Computed lattice parameter b and lattice parameter a: crystals of space group P2

We calculated the lattice parameter b and lattice parameter a for 8 crystals of space group P2 and collected the results in the table below. The method was HSE06, and the program was the unnamed code.

```
crystal,b (Å),a (Å)
TaNbIn2O8,5.79,4.8403
MgMnW2O8,5.74,4.7576
Sc2TaNbO8,5.68,4.8035
TaNbBi2O8,5.66,5.2553
TaNbGa2O8,5.57,4.5990
Ta3Mo3C5N,5.09,4.0940
Ta3Mo3C4N2,5.07,4.0783
Ta3Mo3CN5,5.01,4.0601
```

Next we compared the lattice parameter a with the lattice parameter b. Crystals with a larger lattice parameter a mostly had a larger lattice parameter b as well, though not in every case. The trend breaks for TaNbBi2O8 and MgMnW2O8. Although the lattice parameter a of TaNbBi2O8 is larger (5.2553 Å, compared with 4.7576 Å for MgMnW2O8), the lattice parameter b of TaNbBi2O8 is smaller (5.66 Å, compared with 5.74 Å). Averaged over the 3 crystals that contain molybdenum, the lattice parameter a was 4.0775 Å. Averaged over the others, it was 4.8511 Å. Of all the crystals, TaNbBi2O8 had the largest lattice parameter a (5.2553 Å), while Ta3Mo3CN5 had the smallest (4.0601 Å).